## Minimum optical phonon frequency, mean nearest-neighbour distance, maximum zone-centre phonon frequency without LO shift and formation energy across crystals that contain chromium

Calculated minimum optical phonon frequency, mean nearest-neighbour distance, maximum zone-centre phonon frequency without LO shift and formation energy for 12 crystals that contain chromium follow. Method: PET-OMat-S, program: UPET 0.3.1.

| crystal | structure | min. optical phonon at Γ (cm⁻¹) | mean nearest-neighbour distance (Å) | max. phonon at Γ, no LO shift (cm⁻¹) | formation energy (eV/atom) |
|---|---|---|---|---|---|
| ZrTa2CrW2 | C2/m | 85.68 | 2.72 | 365.32 | 0.1585 |
| CrCo3 | R-3m | 104.71 | 2.48 | 244.15 | 0.1025 |
| MnCr2Co | P3m1 | -61.33 | 2.47 | 299.73 | 0.1791 |
| VCr3Si4 | R3 | 173.02 | 2.34 | 465.55 | -0.3230 |
| Cr2P | I4_1/amd | -213.69 | 2.32 | 349.28 | 0.2196 |
| HfCrCN | R3m | 140.65 | 2.16 | 657.83 | -0.7688 |
| Ta3CrCN3 | Pm | 163.74 | 2.16 | 712.41 | -0.8486 |
| TaCrMo4N6 | P3m1 | 83.69 | 2.15 | 543.89 | -0.5661 |
| NbCrW3N5 | P3m1 | -35.91 | 2.15 | 632.65 | -0.4541 |
| TiVCrN3 | P3m1 | 97.71 | 2.06 | 586.17 | -1.0832 |
| NbCrC | P2/m | 168.91 | 2.04 | 719.22 | -0.2577 |
| HfVCr4C4 | C2/m | 123.52 | 1.99 | 709.65 | -0.2399 |

Of all entries, ZrTa2CrW2 shows the largest mean nearest-neighbour distance (2.72 Å) and HfVCr4C4 the smallest (1.99 Å). Crystals with a higher maximum zone-centre phonon frequency without LO shift mostly have a smaller mean nearest-neighbour distance. Compare Ta3CrCN3 and TiVCrN3: maximum zone-centre phonon frequency without LO shift is 712.41 cm⁻¹ and 586.17 cm⁻¹, mean nearest-neighbour distance is 2.16 Å and 2.06 Å. So Ta3CrCN3 has the higher maximum zone-centre phonon frequency without LO shift but the larger mean nearest-neighbour distance.

In the phonon frequency table, a negative value marks an imaginary frequency, so the structure is not stable as given.